### Comparing maximum shift of a host atom, defect formation energy and outward shift of the neighbours across germanium vacancies in crystals that contain carbon

The table gives calculated maximum shift of a host atom, defect formation energy and outward shift of the neighbours for 6 germanium vacancies in crystals that contain carbon. The calculations were done in SevenNet 0.13.0 at the SevenNet-l3i5 level.

| crystal | crystal structure | defect | max. shift of a host atom (Å) | defect formation energy (eV) | mean outward shift of neighbours (Å) |
|---|---|---|---|---|---|
| Ge7C | P-43m | Ge vacancy (next to 4 Ge), cell of 31 atoms | 0.54 | 0.67 | -0.442 |
| Ge5C | I-4m2 | Ge vacancy (site 2 of 3), cell of 29 atoms | 0.45 | 0.44 | -0.360 |
| Si2GeSnC2 | P3m1 | Ge vacancy, cell of 23 atoms | 0.44 | -0.13 | -0.406 |
| Si3Ge2C | P3m1 | Ge vacancy (site 1 of 4), cell of 35 atoms | 0.47 | 0.30 | -0.446 |
| GeC | P6_3mc | Ge vacancy (site 1 of 2), cell of 31 atoms | 0.43 | 6.23 | 0.365 |
| Si4Ge3C | R3m | Ge vacancy (site 2 of 3), cell of 31 atoms | 0.32 | 1.63 | -0.293 |

The highest defect formation energy we found belongs to the Ge vacancy in GeC, at 6.23 eV. The lowest belongs to the Ge vacancy in Si2GeSnC2, at -0.13 eV. When we compare the defect formation energy with the outward shift of the neighbours, we see that a higher defect formation energy usually comes with a larger outward shift of the neighbours. One case that goes against this is the Ge vacancy in Ge7C compared with the Ge vacancy in Ge5C. With a defect formation energy of 0.67 eV against 0.44 eV, the Ge vacancy in Ge7C has the higher defect formation energy, but its outward shift of the neighbours of -0.442 Å is smaller than the -0.360 Å of the Ge vacancy in Ge5C.